The table below lists the refractive index, effective hole mass and birefringence of 9 crystals that contain silicon, as calculated with r2SCAN+D3(BJ) in the unnamed plane-wave code. The mean atomic mass is not a result of the calculations but follows directly from the chemical formula.

```json
[
  {"crystal": "SiC", "structure": "P6_3mc", "long-wavelength refractive index": 2.566, "hole mass (mₑ)": 0.6, "birefringence, extraordinary less ordinary index": 0.0391, "mean atomic mass (u)": 20.0},
  {"crystal": "Si7SnC8", "structure": "P3m1", "long-wavelength refractive index": 2.631, "hole mass (mₑ)": 0.6, "birefringence, extraordinary less ordinary index": 0.0815, "mean atomic mass (u)": 25.7},
  {"crystal": "MgCu2SiS4", "structure": "I-42m", "long-wavelength refractive index": 2.466, "hole mass (mₑ)": 0.7, "birefringence, extraordinary less ordinary index": 0.0851, "mean atomic mass (u)": 38.5},
  {"crystal": "HfSiS4", "structure": "I4_1/amd", "long-wavelength refractive index": 2.753, "hole mass (mₑ)": 1.0, "birefringence, extraordinary less ordinary index": 0.2321, "mean atomic mass (u)": 55.8},
  {"crystal": "Ba2SiGeN4", "structure": "I-4", "long-wavelength refractive index": 2.379, "hole mass (mₑ)": 1.0, "birefringence, extraordinary less ordinary index": -0.1020, "mean atomic mass (u)": 53.9},
  {"crystal": "Ca2SiGeN4", "structure": "I-4", "long-wavelength refractive index": 2.217, "hole mass (mₑ)": 1.1, "birefringence, extraordinary less ordinary index": -0.0607, "mean atomic mass (u)": 29.6},
  {"crystal": "Cd2SiGeN4", "structure": "I-4", "long-wavelength refractive index": 2.375, "hole mass (mₑ)": 1.1, "birefringence, extraordinary less ordinary index": -0.0479, "mean atomic mass (u)": 47.7},
  {"crystal": "Sr2SiGeN4", "structure": "I-4", "long-wavelength refractive index": 2.232, "hole mass (mₑ)": 1.3, "birefringence, extraordinary less ordinary index": -0.0923, "mean atomic mass (u)": 41.5},
  {"crystal": "La2MgSiO6", "structure": "R-3", "long-wavelength refractive index": 2.091, "hole mass (mₑ)": 1.8, "birefringence, extraordinary less ordinary index": -0.0158, "mean atomic mass (u)": 42.6}
]
```

As a rule, those crystals whose refractive index is higher have an effective hole mass that is smaller. Not every pair follows the trend. HfSiS4, whose refractive index is higher than that of SiC (2.753 versus 2.566), has an effective hole mass of 1.0 mₑ, which is larger than the 0.6 mₑ found for SiC. In the series Ca2SiGeN4 1.1 mₑ, Sr2SiGeN4 1.3 mₑ, Ba2SiGeN4 1.0 mₑ, where a single element is replaced by the next one down its group, the effective hole mass does not change in one direction throughout.